Calculated longitudinal speed of sound and elastic constant C12 of crystals that contain zinc

Below are longitudinal speed of sound and elastic constant C12 for 8 crystals that contain zinc, as obtained from calculations with PET-OMAD-S in UPET.

```json
[
  {"crystal": "Zn4Si3GeN8", "structure": "P-4", "longitudinal speed of sound (km/s)": 8.052, "C12 (GPa)": 144.7},
  {"crystal": "LiZnH2", "structure": "P4/mmm", "longitudinal speed of sound (km/s)": 4.859, "C12 (GPa)": 62.2},
  {"crystal": "ZnSnSe2", "structure": "P4/mmm", "longitudinal speed of sound (km/s)": 3.894, "C12 (GPa)": 58.3},
  {"crystal": "ScZn2", "structure": "I4/mmm", "longitudinal speed of sound (km/s)": 4.810, "C12 (GPa)": 56.4},
  {"crystal": "MgZn2CdS4", "structure": "I-42m", "longitudinal speed of sound (km/s)": 5.035, "C12 (GPa)": 56.3},
  {"crystal": "MgZnSe2", "structure": "P3m1", "longitudinal speed of sound (km/s)": 4.256, "C12 (GPa)": 43.6},
  {"crystal": "ZnHg3Te4", "structure": "P-4m2", "longitudinal speed of sound (km/s)": 2.873, "C12 (GPa)": 24.8},
  {"crystal": "KZn4As3", "structure": "P4/mmm", "longitudinal speed of sound (km/s)": 3.358, "C12 (GPa)": 15.2}
]
```

Longitudinal speed of sound and elastic constant C12 tend to move together here. Crystals with a higher longitudinal speed of sound mostly show a higher elastic constant C12. Compared with ZnSnSe2, MgZn2CdS4 has a higher longitudinal speed of sound (5.035 km/s against 3.894 km/s) but a lower elastic constant C12 (56.3 GPa against 58.3 GPa), contrary to the tendency. Of all entries, Zn4Si3GeN8 shows the highest longitudinal speed of sound (8.052 km/s) and ZnHg3Te4 the lowest (2.873 km/s).